This table gives calculated values of the volume per atom and minimum optical phonon frequency for 9 crystals that contain indium. All values come from r2SCAN calculations run in VASP.

| crystal | structure | volume per atom (Å³) | min. optical phonon at Γ (cm⁻¹) |
|---|---|---|---|
| In2Ni | antifluorite | 19.57 | 139.21 |
| AlIn3N4 | Cmmm | 11.63 | 104.49 |
| InB3N4 | P3m1 | 7.98 | 119.47 |
| AgInTe2 | P3m1 | 34.36 | 23.87 |
| KIn3Sb2Te2 | P-4m2 | 39.75 | 17.54 |
| AlInAsN | Pmm2 | 18.23 | 115.09 |
| GaIn2SbN2 | Imm2 | 19.03 | 71.29 |
| GaIn3As2P2 | Pmm2 | 25.58 | 55.34 |
| Sc3In2N5 | Immm | 11.96 | 113.18 |

In most cases, the crystals whose minimum optical phonon frequency is higher are those whose volume per atom is smaller. In2Ni and AlIn3N4 go against this tendency. The minimum optical phonon frequency is 139.21 cm⁻¹ for In2Ni and 104.49 cm⁻¹ for AlIn3N4, so it is higher for In2Ni, but the volume per atom of In2Ni is larger: 19.57 Å³ compared with 11.63 Å³. If you split the table into the 5 crystals that contain nitrogen and the rest, the mean minimum optical phonon frequency is 104.70 cm⁻¹ for the first group and 58.99 cm⁻¹ for the second.

Calculations of this kind do not tell us whether all of these crystals can be made. Some of them exist only on paper.